# A table of volume per atom and elastic constant C44 for crystals of space group P-3m1

We calculated the volume per atom and elastic constant C44 for 11 crystals of space group P-3m1, using PBEsol in the unnamed plane-wave code, and collected the results in the table that follows.

```
crystal,volume per atom (Å³),C44 (GPa)
BaCd2Sb2,31.366,9.1
Cs5RbF6,25.645,14.6
AgPtBi2,23.845,29.0
KTiS2,19.905,36.4
Rb4VGaF12,17.136,1.8
Ba3Zr2PbO9,14.907,90.7
Gd2O3,13.851,78.4
LaScAl2O6,11.764,119.2
TaNb2C3,10.991,263.1
Ti3Mo3C2O4,10.079,121.6
HfV2C3,9.858,235.4
```

Looking across the table, a higher elastic constant C44 tends to come with a smaller volume per atom. The tendency does not hold for every pair. Cs5RbF6 has the higher elastic constant C44 (14.6 GPa against 1.8 GPa for Rb4VGaF12), yet its volume per atom of 25.645 Å³ is larger than that of Rb4VGaF12, at 17.136 Å³.